Calculations with PBEsol in the unnamed plane-wave code gave Drude plasma energy and transverse speed of sound for 9 crystals of space group R3m, as tabulated below. The mean atomic mass needs no calculation. It is fixed by the formula.

| crystal | Drude plasma energy (eV) | transverse speed of sound (km/s) | mean atomic mass (u) |
|---|---|---|---|
| WMoC | 6.25 | 3.27 | 97.3 |
| TaWC | 5.59 | 2.46 | 125.6 |
| TaMoC2 | 4.66 | 2.27 | 75.2 |
| HfTiN2 | 4.51 | 3.28 | 63.6 |
| V2GeC | 4.30 | 4.16 | 46.6 |
| TiVC | 4.30 | 2.98 | 36.9 |
| NbVBC | 4.25 | 5.05 | 41.7 |
| ZrNbMoC2 | 3.86 | 4.05 | 60.8 |
| HfVMoC2 | 3.85 | 3.79 | 69.9 |

The table shows a tendency for Drude plasma energy to be lower where transverse speed of sound is higher. An exception: WMoC has a transverse speed of sound of 3.27 km/s against 2.27 km/s for TaMoC2, so the higher value, but a Drude plasma energy of 6.25 eV against 4.66 eV, which is higher. A similar transverse speed of sound does not mean a similar Drude plasma energy: WMoC and HfTiN2 have 3.27 km/s and 3.28 km/s, but 6.25 eV and 4.51 eV. The 4 entries that contain vanadium have an average Drude plasma energy of 4.17 eV, compared with 4.97 eV for all other entries.